## Values of maximum gap near the Fermi level and maximum atomic spin moment for point defects in crystals that contain nitrogen

Each of the 8 point defects in crystals that contain nitrogen below is given with its maximum gap near the Fermi level and maximum atomic spin moment. These were calculated with HISS in the unnamed code. The structures were relaxed with HSE06 before these calculations.

| crystal | crystal structure | defect | max. gap near the Fermi level (eV) | max. spin moment of an atom (μB) |
|---|---|---|---|---|
| ZrZnN2 | P3m1 | Si-doped, cell of 36 atoms | 1.36 | 0.30 |
| GaN | zinc blende | Se-doped, cell of 32 atoms | 1.77 | 0.50 |
| TaNO | C2/m | Ir-doped, cell of 36 atoms | 2.35 | 0.81 |
| MgSiN2 | Pna2_1 | 6.25% Se | 3.06 | 0.09 |
| ZnN6 | C2 | N vacancy (site 8 of 8), cell of 41 atoms | 3.29 | 0.22 |
| Si2N2O | Cmc2_1 | Au-doped, cell of 40 atoms | 3.84 | 0.33 |
| PdN2O6 | – | N vacancy, sheet, cell of 35 atoms | 4.00 | 0.35 |
| Si3N4 | P31c | Mg-doped, cell of 28 atoms | 4.32 | 0.62 |

Knowing the maximum atomic spin moment of a crystal here says little about its maximum gap near the Fermi level. Crystals that contain silicon, 3 of them, have a mean maximum gap near the Fermi level of 3.74 eV. The remaining ones have a mean of 2.55 eV. The maximum gap near the Fermi level ranges from 1.36 eV for Si-doped ZrZnN2 to 4.32 eV for Mg-doped Si3N4.